### Table of net spin moments per atom for crystals of four elements

This entry lists 8 crystals of four elements together with their net spin moments per atom, which I obtained from r2SCAN calculations in VASP 6.6.1. Before these calculations I relaxed the structures with PBE+U. The mean atomic mass is determined by the formula and is not a computed result.

```
crystal,net moment per atom (μB),mean atomic mass (u)
CsVW2O9 (Cccm),0.000,53.50
CaTa2Fe2O9 (Cmc2_1),0.000,46.98
Zn3InFeO6 (Cm),0.000,42.07
Rb2Ca2FeO4 (C2/m),0.445,41.21
SrCdNi4O8 (Imm2),0.000,40.20
Ba3Li2V4O13 (I4/mmm),0.086,38.07
MnNiMo2O8 (C2/m),0.583,36.13
NaMnGe2O6 (C2/c),0.400,31.92
```

Where the net spin moment per atom is larger, the mean atomic mass tends to be lower, with some exceptions. Compare Rb2Ca2FeO4 with Ba3Li2V4O13: the first has the larger net spin moment per atom (0.445 μB against 0.086 μB) and still the higher mean atomic mass (41.21 u against 38.07 u).